**Calculated maximum gap near the Fermi level, maximum atomic spin moment, change in volume per atom and distance to the site's neighbours for a set of point defects in crystals that contain silicon**

This screening covered 6 point defects in crystals that contain silicon. Their maximum gap near the Fermi level, maximum atomic spin moment, change in volume per atom and distance to the site's neighbours were computed with PBEsol in Quantum ESPRESSO 7.5 and are collected in the table.

```json
[
  {"crystal": "SiCO4", "crystal structure": "P1", "defect": "B-doped, cell of 24 atoms", "max. gap near the Fermi level (eV)": 6.107, "max. spin moment of an atom (μB)": 0.159, "change in volume (%)": 2.75, "mean distance to neighbours (Å)": 1.46},
  {"crystal": "SiGeO4", "crystal structure": "Cm", "defect": "16.7% B", "max. gap near the Fermi level (eV)": 4.166, "max. spin moment of an atom (μB)": 0.234, "change in volume (%)": -4.24, "mean distance to neighbours (Å)": 1.46},
  {"crystal": "SiO2", "crystal structure": "P3_121", "defect": "5.56% N", "max. gap near the Fermi level (eV)": 3.992, "max. spin moment of an atom (μB)": 0.510, "change in volume (%)": 0.86, "mean distance to neighbours (Å)": 1.70},
  {"crystal": "SiGeN2O", "crystal structure": "Cm", "defect": "25% Al", "max. gap near the Fermi level (eV)": 3.174, "max. spin moment of an atom (μB)": 0.172, "change in volume (%)": 3.69, "mean distance to neighbours (Å)": 1.82},
  {"crystal": "Si3Ge3N8", "crystal structure": "P-6", "defect": "12.5% C", "max. gap near the Fermi level (eV)": 1.877, "max. spin moment of an atom (μB)": 0.376, "change in volume (%)": 2.62, "mean distance to neighbours (Å)": 1.84},
  {"crystal": "Sc2Si2O7", "crystal structure": "C2/m", "defect": "16.7% Pb", "max. gap near the Fermi level (eV)": 3.165, "max. spin moment of an atom (μB)": 0.151, "change in volume (%)": 2.62, "mean distance to neighbours (Å)": 2.37}
]
```

Compare SiGeN2O with 25% Al (maximum gap near the Fermi level 3.174 eV, distance to the site's neighbours 1.82 Å) with Sc2Si2O7 with 16.7% Pb (maximum gap near the Fermi level 3.165 eV, distance to the site's neighbours 2.37 Å). The maximum gap near the Fermi level nearly agrees, while the distance to the site's neighbours does not. Sorting the table by maximum gap near the Fermi level shows the distance to the site's neighbours mostly decreasing as the maximum gap near the Fermi level increases. The rule does not hold for every pair. Although Sc2Si2O7 with 16.7% Pb has the larger maximum gap near the Fermi level (3.165 eV, compared with 1.877 eV for Si3Ge3N8 with 12.5% C), its distance to the site's neighbours of 2.37 Å is larger than the 1.84 Å of Si3Ge3N8 with 12.5% C.